**Crystals of space group I-42d: maximum zone-centre phonon frequency without LO shift, volume per atom, lattice parameter c and density**

Below are the maximum zone-centre phonon frequency without LO shift, volume per atom, lattice parameter c and density of 9 crystals of space group I-42d. All values were calculated with r2SCAN+D4 in the unnamed code.

```
crystal  max. phonon at Γ, no LO shift (cm⁻¹)  volume per atom (Å³)    c (Å)  density (g/cm³)
Ga2SiS                                    417                21.250  11.1888              3.9
LiAlSe2                                   387                22.883  10.7373              3.5
AgGaS2                                    366                21.226  10.3309              4.7
LiInSe2                                   355                25.959  11.7020              4.5
LiGaSe2                                   351                22.989  10.7968              4.2
In2AsP                                    324                26.809  11.9651              5.2
GaCuSe2                                   250                21.529  11.0510              5.6
InCuSe2                                   215                24.272  11.6251              5.8
InAgSe2                                   211                27.735  11.8209              5.7
```

As a tendency, the maximum zone-centre phonon frequency without LO shift decreases as the density increases, so crystals with a higher density mostly show a lower maximum zone-centre phonon frequency without LO shift. AgGaS2 goes against this tendency: its density is higher than that of LiGaSe2 (4.7 g/cm³ against 4.2 g/cm³), yet its maximum zone-centre phonon frequency without LO shift is higher (366 cm⁻¹ against 351 cm⁻¹). For LiAlSe2 3.5 g/cm³, LiGaSe2 4.2 g/cm³, LiInSe2 4.5 g/cm³, one element goes down its group from crystal to crystal, and each step raises the density. Taking the 3 crystals that contain lithium separately, their mean density is 4.1 g/cm³, compared with 5.2 g/cm³ for the remaining crystals.